# Crystals that contain germanium: calculated density of states near the Fermi level and volume per atom

The following table summarises the density of states near the Fermi level and volume per atom obtained so far for 11 crystals that contain germanium. Every value comes from a calculation with LDA, run in GPAW.

| crystal | structure | DOS within 0.2 eV of the Fermi level (states/eV per atom) | volume per atom (Å³) |
|---|---|---|---|
| VRuGe | P-6m2 | 0.727 | 13.46 |
| CoIrSiGe | Pmn2_1 | 0.654 | 13.27 |
| PtSiGe | half-Heusler | 0.411 | 16.48 |
| TiSiGe | C2/c | 0.358 | 14.33 |
| TaSiGe | Fdd2 | 0.353 | 14.85 |
| InCuGe | half-Heusler | 0.257 | 18.79 |
| GeSnPb2 | P-4m2 | 0.186 | 33.38 |
| Ge2PbC3 | P3m1 | 0.157 | 13.90 |
| CaCdGe | P-62m | 0.102 | 21.34 |
| BeGeAs2 | R3m | 0.060 | 19.18 |
| GeSn | P-6m2 | 0.051 | 27.62 |

In most cases, the crystals whose volume per atom is larger are those whose density of states near the Fermi level is lower. Against this trend, PtSiGe combines a larger volume per atom than Ge2PbC3 (16.48 Å³ versus 13.90 Å³) with a density of states near the Fermi level that is higher (0.411 states/eV per atom versus 0.157 states/eV per atom). Taking the mean volume per atom separately, we obtain 14.73 Å³ for the 4 crystals that contain silicon and 21.10 Å³ for all others.

LDA usually gives volumes slightly smaller than measured, and so densities that are slightly too high.